Calculated distance to the site's neighbours and change in volume per atom for point defects in crystals that contain gallium

This table holds calculated distance to the site's neighbours and change in volume per atom for 9 point defects in crystals that contain gallium. The method was PBEsol, and the program VASP.

| crystal | crystal structure | defect | mean distance to neighbours (Å) | change in volume (%) |
|---|---|---|---|---|
| Al3GaIn2Sb6 | Cm | 16.7% Te | 2.85 | 2.28 |
| GaIn4As5 | R3m | Te-doped, cell of 40 atoms | 2.81 | 1.87 |
| Ga4In3As5P2 | R3m | 20% Te | 2.76 | 5.72 |
| Ga2In4Sb3P3 | Pmm2 | 12.5% Cd | 2.74 | −0.71 |
| GaInAs2 | P-4m2 | 25% Sn | 2.66 | 1.85 |
| Ga2SbP | R3m | Ge-doped, cell of 32 atoms | 2.56 | 0.77 |
| GaInP2 | Cm | Ru-doped, cell of 32 atoms | 2.26 | −0.75 |
| GaIn6BN8 | P-42m | 16.7% Sn | 2.08 | 0.79 |
| Al5GaN6 | P3m1 | 5% Si | 1.79 | 0.10 |

In general, the distance to the site's neighbours is larger where the change in volume per atom is larger. Compared with Ga2In4Sb3P3 with 12.5% Cd, GaIn6BN8 with 16.7% Sn has a larger change in volume per atom, 0.79 % against −0.71 %. Its distance to the site's neighbours, however, is smaller: 2.08 Å against 2.74 Å. Among these crystals the change in volume per atom is largest for Ga4In3As5P2 with 20% Te (5.72 %) and smallest for Ru-doped GaInP2 (−0.75 %). The mean change in volume per atom is 3.15 % among the 3 crystals that contain arsenic and 0.41 % among the remainder.